### Survey of band gaps in crystals that contain selenium

For this screening we calculated the band gaps of 9 crystals that contain selenium using SCAN as implemented in VASP, and the results are collected in the table. Structural relaxation was done in a separate step with PBE, ahead of these calculations. The mean atomic mass listed for each crystal is fixed by its formula and is not an outcome of the calculations.

| crystal | band gap (eV) | mean atomic mass (u) |
|---|---|---|
| NiSe (NiAs type) | 0.00 | 68.83 |
| PbSe (rock salt) | 0.67 | 143.09 |
| CaZr2SnSe6 (P4/mmm) | 0.36 | 81.51 |
| SnPb4Te4Se (R3m) | 0.70 | 153.69 |
| Cu2TeSe (P-6m2) | 0.00 | 83.42 |
| Mg4TeSe3 (R3m) | 2.07 | 57.72 |
| Hg2SeS (P3m1) | 0.00 | 128.05 |
| TeSeO2 (P4/mmm) | 0.00 | 59.64 |
| CsAlTeSe (Fmmm) | 2.54 | 91.62 |

Sorting by band gap leaves the mean atomic mass without a clear pattern.